## Crystals that contain silicon: minimum direct gaps

The data cover 12 crystals that contain silicon. Their minimum direct gaps were computed in VASP 6.6.1 at the TPSS level. The crystal structures had been relaxed with r2SCAN before these calculations. The column with the mean atomic mass comes from the formula alone.

| crystal | structure | minimum direct gap (eV) | mean atomic mass (u) |
|---|---|---|---|
| Si5GeSn2 | Cmm2 | 0.25 | 56 |
| Si3Sn2 | C2/m | 0.34 | 64 |
| HfSi3S8 | C2/m | 0.60 | 43 |
| Si3Ge5 | Pmm2 | 0.62 | 56 |
| Si11Ge | P3m1 | 1.06 | 32 |
| TiSi2C3 | P3m1 | 1.24 | 23 |
| TiSi3C4 | P3m1 | 1.35 | 23 |
| SiC | R-3m | 1.81 | 20 |
| Hf3Si3N8 | Imm2 | 2.17 | 52 |
| ZrHfSi2O8 | P2 | 3.59 | 38 |
| MgSiP2O8 | Amm2 | 3.94 | 20 |
| SiO2 | C2/c | 6.41 | 20 |

- The largest minimum direct gap in the table belongs to SiO2, at 6.41 eV. The smallest belongs to Si5GeSn2, at 0.25 eV.
- As a rule, a larger minimum direct gap comes with a lower mean atomic mass. The trend is clear but not strict.
- Hf3Si3N8 and Si11Ge form an exception. The minimum direct gap of Hf3Si3N8 is 2.17 eV, against 1.06 eV for Si11Ge. The mean atomic mass of Hf3Si3N8 is 52 u, which is higher than the 32 u of Si11Ge.
- The 3 crystals that contain oxygen have a mean minimum direct gap of 4.65 eV. The other crystals have a mean of 1.05 eV.